**Density, volume per atom and minimum direct gap of crystals that contain sulfur**

For 14 crystals that contain sulfur, density, volume per atom and minimum direct gap were computed. The method was HSE06+D3, and the program was VASP. The table shows the results. The mean atomic mass comes from the formula, not from the calculations.

```
crystal      structure  density (g/cm³)  volume per atom (Å³)  mean atomic mass (u)  minimum direct gap (eV)
Bi2Sb2Te3S3         Pm            6.316                29.982                   114                    0.569
Ga2Bi2Te3S3         Pm            6.400                26.888                   104                    0.738
Sb2S3            P-3m1            4.551                24.791                    68                    0.972
Al2Bi2Te3S3         Pm            5.883                26.839                    95                    1.041
As2Te2S           R-3m            5.807                25.000                    87                    1.059
In2Bi2Te3S3         Pm            6.432                29.084                   113                    1.119
H3C4S3N         P2_1/c            1.716                14.190                    15                    1.469
H2C7S6             P-1            1.906                16.172                    19                    2.158
Mg2In2Te2S3      P-3m1            4.447                26.120                    70                    2.373
SnS2            P6_3mc            4.329                23.376                    61                    2.537
V2Pd3S8          P-3m1            3.701                23.389                    52                    2.565
GaS               R-3m            3.824                22.100                    51                    2.679
GaInS3          Cmc2_1            4.135                22.546                    56                    3.073
CS14              R-3m            1.829                27.899                    31                    3.776
```

Crystals with a higher density mostly have a smaller minimum direct gap. Compare GaInS3 and H3C4S3N. For GaInS3, the density is 4.135 g/cm³, for H3C4S3N it is 1.716 g/cm³. So the density of GaInS3 is higher. But the minimum direct gap of GaInS3, 3.073 eV, is larger than that of H3C4S3N, 1.469 eV. The minimum direct gap is largest for CS14 (3.776 eV) and smallest for Bi2Sb2Te3S3 (0.569 eV). Of the crystals in the table, 4 contain bismuth. Mean minimum direct gap of this group: 0.867 eV. Mean minimum direct gap of the others: 2.266 eV.

Whether all these crystals can be made is not shown by this kind of calculation. Some are known only on paper.